VASP calculations at the TPSS level supplied the minimum direct gaps of the 19 crystals that contain phosphorus collected here. These calculations start from structures that had already been relaxed with PBEsol. No calculation is behind the mean atomic mass. The formula of each crystal determines it.

```
crystal               minimum direct gap (eV)  mean atomic mass (u)
In3As2P (C222_1)                         0.15                    88
In4AsP3 (Amm2)                           0.48                    78
GaInAsP (I2_12_12_1)                     0.58                    73
Ag5PS4 (Cmc2_1)                          0.87                    70
GaInP2 (R3m)                             0.86                    62
Ga4In3P7 (R3m)                           0.94                    60
AlGa2SbP2 (I-4m2)                        0.62                    58
AlGa2In3P6 (P3m1)                        0.88                    58
Al3Ga2InP6 (Pm)                          1.57                    43
BaMgAg2P2O8 (P-3m1)                      3.17                    41
Rb2BaMgP2O8 (P-3m1)                      5.77                    37
Al3AsP2 (P3m1)                           2.58                    36
Al4GaP5 (R3m)                            2.36                    33
Al5GaP6 (P3m1)                           2.14                    33
K2BaMgP2O8 (P-3m1)                       5.89                    31
CaTi4P6O24 (R-3)                         3.07                    23
AlB3P2N2 (P3m1)                          1.02                    19
B2PN (P3m1)                              0.95                    17
B2PN (R3m)                               1.38                    17
```

At the top stands K2BaMgP2O8, whose minimum direct gap of 5.89 eV is the largest in the table. At the other end lies In3As2P, at 0.15 eV. As a rule, though not without exceptions, the minimum direct gap is smaller where the mean atomic mass is higher. The rule does not hold for every pair. BaMgAg2P2O8 has a higher mean atomic mass than B2PN (P3m1) (41 u against 17 u), yet a larger minimum direct gap (3.17 eV against 0.95 eV). Rb2BaMgP2O8 and B2PN (R3m) also go against the trend: Rb2BaMgP2O8 has the higher mean atomic mass, 37 u against 17 u, yet its minimum direct gap is larger than that of B2PN (R3m), 5.77 eV against 1.38 eV. Splitting the table helps: the 3 entries that contain magnesium average 4.94 eV in minimum direct gap, the remaining ones 1.28 eV.